**Calculated elastic constant C44 and Debye temperature of crystals with the cubic perovskite structure that contain oxygen**

The table lists the elastic constant C44 and Debye temperature of 7 crystals with the cubic perovskite structure that contain oxygen. All values were calculated with SevenNet-0 in SevenNet.

\begin{tabular}{lrr}
\hline
crystal & C44 (GPa) & elastic Debye temperature (K) \\
\hline
BaZrO3 & 79.9 & 508 \\
TaHgO3 & 42.6 & 336 \\
TaZnO3 & 35.5 & 391 \\
TaCdO3 & 26.9 & 331 \\
CaSnO3 & 74.4 & 570 \\
BaSnO3 & 82.6 & 464 \\
InFeO3 & 49.9 & 365 \\
\hline
\end{tabular}

Crystals with a higher Debye temperature mostly have a higher elastic constant C44. CaSnO3 is an exception. Its Debye temperature is higher than that of BaSnO3 (570 K against 464 K). But its elastic constant C44 is lower: 74.4 GPa against 82.6 GPa. Among the crystals, 3 contain tantalum. On average, their Debye temperature is 353 K. The remaining crystals average 477 K.